The table below lists the mean nearest-neighbour distance and formation energy of 8 crystals that contain silicon, all calculated with r2SCAN in VASP 6.6.1.

```
crystal,structure,mean nearest-neighbour distance (Å),formation energy (eV/atom)
Si5Ge3,Pmm2,2.382,0.01
SiGeO4,Cm,1.644,-2.38
SiGePb6O2,P4/mmm,2.691,-0.12
Ni3RuSi8,P4/mmm,2.336,-0.37
Cu2HgSiTe4,I-42m,2.596,-0.15
Si4GeSn2C3,Cm,2.036,0.33
IrSi,P2_13,2.469,-0.60
CoNiSi4,R-3m,2.290,-0.43
```

The formation energy ranges from −2.38 eV/atom for SiGeO4 up to 0.33 eV/atom for Si4GeSn2C3. In this table, the mean nearest-neighbour distance and the formation energy show no clear relation to each other.